The density of states near the Fermi level and volume per atom of crystals of space group R-3m that contain tellurium

The following table presents calculated values of the density of states near the Fermi level and volume per atom for 14 crystals of space group R-3m that contain tellurium. The calculations were performed in VASP 6.6.1 with r2SCAN.

```
crystal    DOS within 0.2 eV of the Fermi level (states/eV per atom)  volume per atom (Å³)
ScInTe2                                                          0.2                  30.9
GeSb2Te4                                                         0.3                  29.9
AgSbTe2                                                          0.2                  28.3
GaInTe2                                                          0.4                  27.8
AgInTe2                                                          0.5                  27.2
HgZnTe2                                                          0.6                  25.9
Hg2TeS                                                           0.5                  24.7
CuAsTe2                                                          0.3                  23.1
Sc2AsTe                                                          0.5                  23.0
GaCuTe2                                                          0.6                  22.6
Ag4TeS                                                           0.1                  22.3
Rh3Pb2Te2                                                        0.4                  22.1
Zn2TeSe                                                          0.3                  21.1
In2TeN                                                           0.3                  20.4
```

Of the crystals in the table, ScInTe2 has the largest volume per atom (30.9 Å³) and In2TeN the smallest (20.4 Å³). No clear connection between the volume per atom and the density of states near the Fermi level can be discerned in these data. A similar volume per atom, 22.3 Å³ for Ag4TeS and 22.1 Å³ for Rh3Pb2Te2, does not imply a similar density of states near the Fermi level: the values are 0.1 states/eV per atom and 0.4 states/eV per atom.